### A table of density of states near the Fermi level and work function for films with (001) faces

The table below lists the density of states near the Fermi level and work function of 16 films with (001) faces, calculated with PBEsol in GPAW 26.7.0. All structures had first been relaxed with a separate method, PBE.

\begin{tabular}{lrrrr}
\hline
crystal & crystal structure & film & DOS within 0.2 eV of the Fermi level (states/eV per atom) & work function (eV) \\
\hline
HfC(001) & rock salt & 16.3 Å & 0.1 & 4.221 \\
HfTa2C3(001) & Immm & 19.2 Å & 0.3 & 4.306 \\
Cu(001) & fcc & 14.5 Å & 0.3 & 4.641 \\
PdSi(001) & P2\_13 & 9.8 Å & 0.4 & 4.671 \\
VB(001) & Cmcm & 8.9 Å & 0.5 & 4.011 \\
NiSi(001) & – & 8 Å, Si at the surface & 0.5 & 4.556 \\
Mg(001) & fcc & 11.3 Å & 0.5 & 3.562 \\
WMo(001) & – & 9 Å, Mo at the surface & 0.8 & 4.800 \\
Ta2NbSi6(001) & C222 & 6.6 Å & 0.9 & 4.268 \\
Ti2FeS4(001) & C2/m & 5.3 Å & 0.9 & 4.572 \\
AlCo(001) & P2\_13 & 9.2 Å & 1.2 & 4.591 \\
TiMo(001) & P2\_1/m & 10.1 Å & 1.3 & 3.477 \\
TiTa2(001) & – & 10 Å, Ti at the surface & 1.4 & 3.335 \\
NiMo(001) & – & 11 Å, Mo at the surface & 1.6 & 4.299 \\
Ti2Ag(001) & I4/mmm & 12.1 Å & 1.7 & 4.028 \\
Pt(001) & fcc & 4.0 Å & 1.9 & 5.846 \\
\hline
\end{tabular}

The largest work function in the table belongs to Pt(001) (5.846 eV), the smallest to TiTa2(001) (3.335 eV). Knowing the density of states near the Fermi level of a crystal here tells you little about its work function.